## Calculated density and mean nearest-neighbour distance of crystals of space group Pm-3m

Using CHGNet 0.3.0 in the chgnet package, I worked out the density and mean nearest-neighbour distance for 14 crystals of space group Pm-3m, and these calculated values make up the table below. Unlike the other columns, the mean atomic mass comes straight from the formula rather than from the calculations.

```
crystal   density (g/cm³)  mean atomic mass (u)  mean nearest-neighbour distance (Å)
MgNi3C                6.5                    42                                2.051
La3InN                6.6                   109                                2.790
Sr3CaSe4              4.2                    77                                3.121
Sn                    6.3                   119                                3.146
Cr3SnN                7.9                    58                                2.128
Fe3RhN                8.4                    57                                2.073
Fe3PdN                8.4                    58                                2.085
Mg3CdF8               4.1                    28                                2.214
BaB6                  4.3                    29                                1.948
Sr3BiAs               4.6                   109                                3.155
CaB6                  2.5                    15                                1.857
Fe3NiN                7.6                    48                                2.031
LaB6                  4.7                    29                                1.864
Sc3InN                4.9                    53                                2.422
```

Looking at the mean nearest-neighbour distance, the two ends of the range are Sr3BiAs at 3.155 Å and CaB6 at 1.857 Å. The data suggest that the mean atomic mass tends to increase with the mean nearest-neighbour distance, even if not every crystal follows this.

Mg3CdF8 and Fe3NiN are a case where the tendency fails, since Mg3CdF8 has the larger mean nearest-neighbour distance (2.214 Å compared with 2.031 Å) but a mean atomic mass that is lower (28 u compared with 48 u). Another case that does not fit is Sc3InN against Fe3PdN. Although Sc3InN has the larger mean nearest-neighbour distance, at 2.422 Å rather than 2.085 Å, its mean atomic mass of 53 u is lower than the 58 u calculated for Fe3PdN. With nearly equal mean nearest-neighbour distance, 3.121 Å for Sr3CaSe4 and 3.146 Å for Sn, the two crystals still have a clearly different mean atomic mass, 77 u and 119 u.